Let's start with the table. It has 12 crystals that contain zirconium, and the elastic constant C11, transverse speed of sound, formation energy and elastic constant C12 for each come from calculations with SevenNet-l3i5 in SevenNet 0.13.0.

| crystal | structure | C11 (GPa) | transverse speed of sound (km/s) | formation energy (eV/atom) | C12 (GPa) |
|---|---|---|---|---|---|
| ZrZnO3 | R3c | 248.02 | 3.236 | -2.494 | 121.2 |
| ZrO2 | fluorite | 459.45 | 3.947 | -3.279 | 118.3 |
| Zr3C2N | I4/mmm | 416.13 | 4.590 | -1.195 | 172.8 |
| ZrRh3B2 | P6/mmm | 320.24 | 2.712 | -0.603 | 171.6 |
| ZrHfN2 | P-6m2 | 449.10 | 3.604 | -1.721 | 177.2 |
| ZrMoN2 | P-6 | 317.54 | 2.751 | -0.828 | 251.8 |
| ZrCr3N4 | R-3m | 408.44 | 3.359 | -0.721 | 297.3 |
| ZrNbC | R3m | 267.35 | 2.758 | -0.558 | 114.8 |
| ZrTiC2 | P4/nmm | 429.35 | 5.257 | -0.804 | 134.5 |
| Zr3HfN4 | P4/mmm | 402.68 | 3.733 | -1.738 | 212.0 |
| ZrNbO4 | R-3m | 330.10 | 3.325 | -2.742 | 187.1 |
| Zr3As4 | I-43d | 198.80 | 2.426 | -0.918 | 107.5 |

Now compare elastic constant C11 with transverse speed of sound: crystals with a higher elastic constant C11 mostly have a higher transverse speed of sound too. Against the trend, ZrRh3B2 has a higher elastic constant C11 than ZrZnO3, 320.24 GPa against 248.02 GPa, and a transverse speed of sound that is lower, 2.712 km/s against 3.236 km/s.